Calculated effective electron mass, band gap and effective hole mass for 8 crystals that contain oxygen are given in the table. The calculations used LDA+U as implemented in Quantum ESPRESSO 7.5. Structural relaxation was carried out separately, with PBEsol, prior to these calculations. The mean atomic mass requires no calculation beyond the formula itself.

```
crystal,electron mass (mₑ),band gap (eV),mean atomic mass (u),hole mass (mₑ)
LiZnPO4 (I-4),0.53,4.254,24,2.7
BaZr2O5 (C2/m),1.16,3.089,50,3.5
BaSrZrTiO6 (Pmm2),0.62,2.431,46,1.3
ZnCr2O4 (I4_1/amd),0.82,2.028,33,2.0
ScZnInO4 (R3m),0.27,2.016,41,0.7
TiSnPb2O6 (P4mm),0.40,1.958,68,0.7
ScGaCu2O4 (P-3m1),0.44,1.561,38,2.8
GaInCu2O4 (P-3m1),0.38,0.878,47,2.0
```

The effective electron mass ranges from 0.27 mₑ for ScZnInO4 to 1.16 mₑ for BaZr2O5. Crystals with a larger band gap tend to have a larger effective electron mass as well, although the trend is not strict. An exception is LiZnPO4: its band gap (4.254 eV) is larger than that of ZnCr2O4 (2.028 eV), yet its effective electron mass (0.53 mₑ) is smaller than that of ZnCr2O4 (0.82 mₑ).